**Crystals that contain calcium compared by maximum zone-centre phonon frequency without LO shift, elastic constant C12 and volume per atom**

For a first look at crystals that contain calcium, the table shows the maximum zone-centre phonon frequency without LO shift, elastic constant C12 and volume per atom of 15 of them, as calculated with PET-MAD-S 1.6 in UPET 0.3.1.

\begin{tabular}{lrrr}
\hline
crystal & max. phonon at Γ, no LO shift (cm⁻¹) & C12 (GPa) & volume per atom (Å³) \\
\hline
CaPb2Sb2 (P-3m1) & 120 & 48.6 & 33.994 \\
NaCaLaBr6 (P312) & 180 & 17.7 & 33.715 \\
CaHgBi (half-Heusler) & 133 & 47.0 & 30.696 \\
Ca3SbCl3 (Pm-3m) & 260 & 10.6 & 30.014 \\
Ca4Li2CdHg (R-3m) & 264 & 15.3 & 28.018 \\
Ca2AgSb (Heusler) & 172 & 24.0 & 26.826 \\
CaAlAs (P3m1) & 303 & 33.2 & 24.349 \\
Ca2AuP (Heusler) & 193 & 20.1 & 22.535 \\
Ca3Ag3SbP2 (P-6) & 241 & 40.4 & 21.540 \\
CaAg4SbP (R3m) & 216 & 64.1 & 20.714 \\
Ca3Hf3Ge2C2 (P-4m2) & 679 & 47.6 & 19.499 \\
CaHfZnIr (F-43m) & 256 & 80.0 & 18.803 \\
CaHgF3 (R3c) & 416 & 62.3 & 16.521 \\
CaScAgN2 (R3m) & 496 & 69.5 & 14.908 \\
CaF2 (fluorite) & 316 & 53.9 & 13.501 \\
\hline
\end{tabular}

The highest elastic constant C12 belongs to CaHfZnIr (80.0 GPa), and the lowest to Ca3SbCl3 (10.6 GPa). As a general tendency, the volume per atom is smaller where the elastic constant C12 is higher. The trend is not followed by CaPb2Sb2 and Ca2AuP. The elastic constant C12 of CaPb2Sb2 is higher (48.6 GPa, against 20.1 GPa for Ca2AuP), while the volume per atom of CaPb2Sb2, at 33.994 Å³, is larger than the 22.535 Å³ of Ca2AuP. The elastic constant C12 is almost equal for CaHgBi (47.0 GPa) and Ca3Hf3Ge2C2 (47.6 GPa). Their volume per atom, however, differs clearly, with 30.696 Å³ for CaHgBi and 19.499 Å³ for Ca3Hf3Ge2C2.